# Results for crystals that contain chromium: elastic constant C13, elastic constant C44, longitudinal speed of sound and mean nearest-neighbour distance

For 9 crystals that contain chromium, the elastic constant C13, elastic constant C44, longitudinal speed of sound and mean nearest-neighbour distance were calculated with r2SCAN, using the unnamed plane-wave code, and are summarised in the table.

```
crystal  structure  C13 (GPa)  C44 (GPa)  longitudinal speed of sound (km/s)  mean nearest-neighbour distance (Å)
CrMoCN       P-6m2      200.2      260.7                                 9.4                                 2.07
Cr2N         P-31m      253.3      176.8                                 8.6                                 1.91
Cr2Al       I4/mmm      126.7      108.2                                 7.8                                 2.44
Cr2Ga       I4/mmm      145.7      113.8                                 6.7                                 2.45
Cr3Ge2       P-6m2       99.6       62.6                                 6.3                                 2.35
KCrS2         R-3m       33.0       37.4                                 6.0                                 2.62
CsCrS2        R-3m       29.2       32.9                                 4.9                                 2.71
CrPd4         I4/m      153.2       64.9                                 4.6                                 2.74
Ta8Cr       I4/mmm      162.9       62.7                                 4.3                                 2.78
```

The longitudinal speed of sound is highest for CrMoCN, with 9.4 km/s, and lowest for Ta8Cr, with 4.3 km/s. The longitudinal speed of sound and the mean nearest-neighbour distance tend to move in opposite directions, a higher longitudinal speed of sound usually being accompanied by a smaller mean nearest-neighbour distance. One departure from this is found for CrMoCN compared with Cr2N. The longitudinal speed of sound is higher for CrMoCN (9.4 km/s against 8.6 km/s), but the mean nearest-neighbour distance is larger (2.07 Å against 1.91 Å).